Table of density and mean nearest-neighbour distance for crystals that contain zinc

The table lists the density and mean nearest-neighbour distance of 14 crystals that contain zinc, calculated with PET-OMat-S in UPET. The mean atomic masses are determined by the formulas, not by the calculations.

```
crystal      structure  mean atomic mass (u)  density (g/cm³)  mean nearest-neighbour distance (Å)
ZnSnH6            Imma                  23.8              2.7                                1.828
ZnF2          fluorite                  34.5              5.2                                2.201
HfZnGa2N4        I-42m                  54.9              7.2                                2.005
Mg2ZnCdO4       P4/mmm                  36.3              5.4                                2.226
LaTaZn2N4        I-4m2                  63.3              7.8                                2.178
ZnCd4HgTe6          Pm                 123.4              5.8                                2.807
ZnSiSb2            R3m                  84.2              4.9                                2.618
Mg3ZnS4          P-43m                  33.3              2.5                                2.412
ZnCr2Se4        spinel                  69.3              5.4                                2.502
ZnHg2Te3    I2_12_12_1                 141.6              7.7                                2.815
ScZnAlC2         P-4m2                  32.3              3.9                                2.223
Zn2CdHgTe4       P-42m                 119.3              6.0                                2.739
ZnCdGe4O10        Amm2                  39.3              5.5                                1.879
ZnCdF4            Cmmm                  42.3              5.0                                2.098
```

- Of the crystals listed, LaTaZn2N4 has the highest density, 7.8 g/cm³, and Mg3ZnS4 has the lowest, 2.5 g/cm³.
- With some exceptions, the crystals with higher mean atomic masses are also those with higher densities.
- The tendency does not hold for ZnSiSb2 and ZnCdGe4O10. The mean atomic mass of ZnSiSb2, 84.2 u, is higher than that of ZnCdGe4O10, 39.3 u, but its density, 4.9 g/cm³, is lower than the 5.5 g/cm³ of ZnCdGe4O10.
- Density is mean atomic mass divided by volume per atom. For ZnSiSb2 the mean atomic mass is larger than for ZnCdGe4O10, but the volume per atom is larger still: 28.698 Å³ against 11.773 Å³. Therefore ZnSiSb2 is less dense.
- A further case is given by ZnCd4HgTe6, whose mean atomic mass is 123.4 u and thus higher than that of LaTaZn2N4 (63.3 u). Its density, however, is lower: 5.8 g/cm³ for ZnCd4HgTe6 against 7.8 g/cm³ for LaTaZn2N4.
- Although its atoms are heavier on average, ZnCd4HgTe6 is the less dense of the two. Its atoms take up more room, 35.247 Å³ compared with 13.479 Å³ for LaTaZn2N4. Since density is mean atomic mass over volume per atom, this difference in volume decides the result.
- The 3 crystals that contain mercury have a mean density of 6.5 g/cm³. For the others the mean is 5.0 g/cm³.